## Density and volume per atom for crystals of three elements

This table gives the density and volume per atom of 11 crystals of three elements. The values come from MS-B86bl calculations run in VASP 6.6.1. No calculation was needed for the mean atomic mass. The formula determines it.

\begin{tabular}{lrrr}
\hline
crystal & density (g/cm³) & mean atomic mass (u) & volume per atom (Å³) \\
\hline
HfTaAl4 (F-43m) & 7.865 & 78 & 16.4 \\
ZrNiGe (P6\_3mc) & 7.814 & 74 & 15.8 \\
ZrInNi4 (F-43m) & 9.062 & 73 & 13.5 \\
LiSbSe2 (I4\_1/amd) & 5.101 & 72 & 23.3 \\
La3YN4 (Pm-3m) & 6.571 & 70 & 17.7 \\
Ti2PtSi2 (P4/mbm) & 7.817 & 69 & 14.7 \\
ZnSiAs2 (I-42d) & 4.636 & 61 & 21.8 \\
Ga6SbP5 (P3m1) & 4.409 & 58 & 21.8 \\
Ti2RuSi2 (P4/mbm) & 5.754 & 51 & 14.6 \\
SiGe6O8 (F-43m) & 3.886 & 39 & 16.9 \\
Al2BP3 (P3m1) & 2.448 & 26 & 17.8 \\
\hline
\end{tabular}

The largest value of the volume per atom is 23.3 Å³, for LiSbSe2. The smallest is 13.5 Å³, for ZrInNi4. A larger volume per atom tends to go with a lower density. The rule does not hold for every pair. HfTaAl4 and Ti2RuSi2 form an exception. The volume per atom of HfTaAl4 is 16.4 Å³, against 14.6 Å³ for Ti2RuSi2. The density of HfTaAl4 is 7.865 g/cm³, which is higher than the 5.754 g/cm³ of Ti2RuSi2. Density is mean atomic mass over volume per atom. HfTaAl4 has more volume per atom than Ti2RuSi2. Its mean atomic mass is higher, at 78 u against 51 u. This outweighs the volume, so HfTaAl4 is denser. The volume per atom is almost equal for La3YN4 (17.7 Å³) and Al2BP3 (17.8 Å³). The density is 6.571 g/cm³ for La3YN4 and 2.448 g/cm³ for Al2BP3.